## Debye temperature and lattice thermal conductivity at 300 K in a set of crystals that contain phosphorus

We calculated the Debye temperature and lattice thermal conductivity at 300 K of 7 crystals that contain phosphorus with PET-MAD-S 1.6, using UPET 0.3.1, and the results are collected in the table.

```
crystal      structure  elastic Debye temperature (K)  lattice thermal conductivity at 300 K (W/(m K))
ZnSnAsP     I2_12_12_1                          306.1                                             22.6
CaCd2P2          P-3m1                          314.2                                              3.5
Al2InAsP2         P3m1                          368.7                                             24.7
Al2Ga2InP5        Imm2                          417.4                                             29.8
Al2BSbP2          P3m1                          474.8                                             62.0
Si2P2O          Cmc2_1                          506.8                                             31.9
GaB2P3           I-4m2                          732.0                                             92.7
```

If we compare the lattice thermal conductivity at 300 K with the Debye temperature, we find that the two rise together for the most part. ZnSnAsP does not fit this tendency: its lattice thermal conductivity at 300 K is higher than that of CaCd2P2 (22.6 W/(m K) against 3.5 W/(m K)), yet its Debye temperature is lower (306.1 K against 314.2 K).